## Calculated change in volume per atom and distance to the site's neighbours for point defects in crystals that contain arsenic

The table lists change in volume per atom and distance to the site's neighbours for 10 point defects in crystals that contain arsenic, calculated with PBEsol in VASP.

| crystal | crystal structure | defect | change in volume (%) | mean distance to neighbours (Å) |
|---|---|---|---|---|
| In6Sb5As | P3m1 | 20% Sn | -0.04 | 2.82 |
| GaInAsP | P3m1 | 25% Sn | 2.64 | 2.70 |
| In2CdSnAs4 | I-42m | Pb-doped, cell of 32 atoms | 0.67 | 2.70 |
| CsCdAs3O6 | R3 | 8.33% F | 9.01 | 1.81 |
| NiAs2 | Pnnm | Pd-doped, cell of 24 atoms | 1.96 | 2.47 |
| Al5GaAs2P4 | Cm | 25% C | -8.67 | 2.02 |
| TaNbAsP | Imm2 | 11.1% Si | 0.33 | 2.57 |
| Mg6SnAs | Amm2 | 8.33% Ag | -2.78 | 3.08 |
| ZnGeAs2 | I-42d | 25% Ag, +3% biaxial strain in the (001) plane | 0.44 | 2.51 |
| In5As4P | R3m | Ga-doped, cell of 30 atoms | -1.40 | 2.48 |

The change in volume per atom ranges from -8.67 % for Al5GaAs2P4 with 25% C to 9.01 % for CsCdAs3O6 with 8.33% F. Sorting by distance to the site's neighbours gives no recognizable pattern in change in volume per atom.